# Calculated minimum optical phonon frequency and lattice parameter a for crystals of space group P-3m1 that contain nitrogen

Here are 8 crystals of space group P-3m1 that contain nitrogen. For each I give the minimum optical phonon frequency and lattice parameter a as I calculated them at the PBEsol level with SIESTA.

\begin{tabular}{lrr}
\hline
crystal & min. optical phonon at Γ (cm⁻¹) & a (Å) \\
\hline
TiMoN2 & 232.21 & 2.84 \\
NbMoN2 & 199.41 & 2.87 \\
Nb2CN & 174.06 & 3.02 \\
HfMoN2 & 155.51 & 2.93 \\
YSc2N3 & 152.74 & 3.26 \\
WMoN2 & 145.31 & 2.84 \\
YIn2N3 & 101.22 & 3.39 \\
RuMoN2 & 66.99 & 2.86 \\
\hline
\end{tabular}

In this table, minimum optical phonon frequency does not follow lattice parameter a in any consistent direction. If I take only the 5 crystals that contain molybdenum, the lattice parameter a averages 2.87 Å. The others average 3.22 Å. With a lattice parameter a of 2.87 Å, NbMoN2 is close to RuMoN2 at 2.86 Å. Their minimum optical phonon frequencies, though, are 199.41 cm⁻¹ and 66.99 cm⁻¹.